The table lists elastic constant C33 and shear modulus for 11 crystals of space group I-4, calculated with PBEsol in the unnamed code.

| crystal | C33 (GPa) | shear modulus (GPa) |
|---|---|---|
| MgGa2Se4 | 52.13 | 19.11 |
| AlCu2BSe4 | 121.84 | 38.22 |
| Ba2SiGeN4 | 129.88 | 50.55 |
| Cu2SiSnP4 | 122.35 | 20.89 |
| MgBeSi2As4 | 107.34 | 38.40 |
| SrCdSn2P4 | 41.76 | 9.52 |
| HfSi4C5 | 316.19 | 105.87 |
| MgCdSn2P4 | 84.50 | 27.72 |
| InCu2BSe4 | 108.37 | 31.50 |
| LiIn2AgTe4 | 44.90 | 12.16 |
| CaCdSn2P4 | 60.19 | 15.50 |

Where the elastic constant C33 is higher, the shear modulus is usually higher too. An exception: Cu2SiSnP4 has a higher elastic constant C33 than MgBeSi2As4 (122.35 GPa against 107.34 GPa), while its shear modulus is lower (20.89 GPa against 38.40 GPa). Among the 4 crystals that contain silicon, the mean shear modulus is 53.93 GPa. Among the others it is 21.96 GPa. Shear modulus ranges from 9.52 GPa for SrCdSn2P4 to 105.87 GPa for HfSi4C5. MgCdSn2P4 27.72 GPa, CaCdSn2P4 15.50 GPa, SrCdSn2P4 9.52 GPa: only one element changes, down the group, and the shear modulus drops with each step.